The table listed the band gap and mean nearest-neighbour distance of 6 crystals that contain magnesium, calculated with revPBE in Quantum ESPRESSO. Unlike the other columns, the mean atomic mass was derived from the formula rather than calculated.

| crystal | mean atomic mass (u) | band gap (eV) | mean nearest-neighbour distance (Å) |
|---|---|---|---|
| Mg3ZnO4 (Pm-3m) | 25 | 2.1 | 2.153 |
| MgS (zinc blende) | 28 | 3.4 | 2.484 |
| MgZnO2 (P4/mmm) | 30 | 1.5 | 2.159 |
| CaMgS2 (R-3m) | 32 | 2.9 | 2.722 |
| SrMgS2 (R-3m) | 44 | 2.8 | 2.790 |
| BaMgS2 (R-3m) | 56 | 2.2 | 2.864 |

Crystals with a larger mean nearest-neighbour distance tended to have a higher mean atomic mass as well. Compared with MgZnO2, MgS had a larger mean nearest-neighbour distance, 2.484 Å against 2.159 Å, but a lower mean atomic mass, 28 u against 30 u, contrary to the tendency. No crystal in the table exceeded BaMgS2 in mean nearest-neighbour distance, which came to 2.864 Å, and none fell below Mg3ZnO4, at 2.153 Å. The series CaMgS2 2.722 Å, SrMgS2 2.790 Å, BaMgS2 2.864 Å showed the mean nearest-neighbour distance increasing steadily as one element moved down its group.